**Computed minimum direct gap and effective electron mass across crystals that contain aluminium**

In this experiment the minimum direct gap and effective electron mass of 14 crystals that contain aluminium were computed with RPBE, and GPAW was used for all runs. The table collects the results. The structures used here had been relaxed beforehand with a different method, PBEsol.

```
crystal         structure  minimum direct gap (eV)  electron mass (mₑ)
AlInP2               P3m1                     1.78               0.405
InAlN2               P3m1                     1.00               0.148
ZrZnAl2N4              Pm                     2.53               0.351
YAlInN3              P2_1                     2.31               0.386
AlGaIn2O6              R3                     2.46               0.234
YAlN2                  C2                     2.30               0.679
AlGaInP3             P3m1                     1.28               0.145
AlInAs2               R3m                     0.72               0.059
AlGa2P2N             Imm2                     0.51               0.132
AlInBN3              P2_1                     2.59               0.366
GaAlN2                 C2                     2.28               0.248
ScAl2B3N6            P31m                     3.70               0.820
ScAlGa2O6              Cm                     3.24               0.348
ScAlGa4In2Se12         P1                     0.93               0.183
```

As a rule, where the effective electron mass is larger, the minimum direct gap is larger too. The tendency does not hold for YAlN2 compared with ScAlGa2O6. With 0.679 mₑ its effective electron mass is larger than the 0.348 mₑ of ScAlGa2O6, while its minimum direct gap of 2.30 eV is smaller than 3.24 eV. Another case of this kind involves AlInP2 and AlGaIn2O6. Although AlInP2 has the larger effective electron mass of the two, 0.405 mₑ compared with 0.234 mₑ, its minimum direct gap of 1.78 eV is smaller than the value of 2.46 eV found for AlGaIn2O6. Splitting the table into the 8 crystals that contain indium and the rest gives mean effective electron mass values of 0.241 mₑ and 0.430 mₑ.